The table below lists the band gap, effective electron mass and effective hole mass of 10 crystals of four elements, as calculated with PBEsol in SIESTA 5.4.2. Prior to these calculations, each crystal structure was relaxed with r2SCAN. Unlike the other columns, the mean atomic mass is obtained from the formula alone and was not calculated. Band gaps obtained with PBEsol tend to fall below the measured values.

| crystal | structure | band gap (eV) | mean atomic mass (u) | electron mass (mₑ) | hole mass (mₑ) |
|---|---|---|---|---|---|
| CsRb3Pb4Br12 | Pm | 2.757 | 108.85 | 0.63 | 1.53 |
| ZrHf2SnS8 | I-42m | 0.889 | 68.62 | 0.51 | 0.57 |
| Ba2HgB2O6 | R-3m | 1.836 | 53.90 | 0.41 | 1.39 |
| Hf2SiSnO8 | Pmmm | 1.806 | 52.65 | 0.43 | 2.11 |
| Li2TaBiO6 | R3 | 1.529 | 49.98 | 0.80 | 2.00 |
| Y2ScInN4 | Cm | 0.844 | 49.20 | 0.36 | 0.52 |
| MgTaNbO6 | P-42_1m | 2.305 | 43.79 | 1.52 | 1.94 |
| TaNbAl2O8 | Cm | 3.591 | 37.98 | 1.39 | 2.63 |
| Sc2Al3InN6 | Cm | 1.670 | 30.81 | 0.57 | 0.73 |
| YSc3Al2O9 | P3m1 | 2.817 | 28.12 | 1.23 | 2.38 |

Crystals with a larger band gap are generally found to have a larger effective electron mass as well, although the trend is not followed in every case. The trend does not hold for Ba2HgB2O6 and Li2TaBiO6: although Ba2HgB2O6 has the larger band gap of the two (1.836 eV against 1.529 eV), its effective electron mass of 0.41 mₑ is smaller than the 0.80 mₑ of Li2TaBiO6. If the crystals that contain tantalum are taken separately, 3 in number, their mean effective electron mass is found to be 1.24 mₑ, compared with 0.59 mₑ for the remainder. The effective electron mass ranges from 0.36 mₑ for Y2ScInN4 to 1.52 mₑ for MgTaNbO6.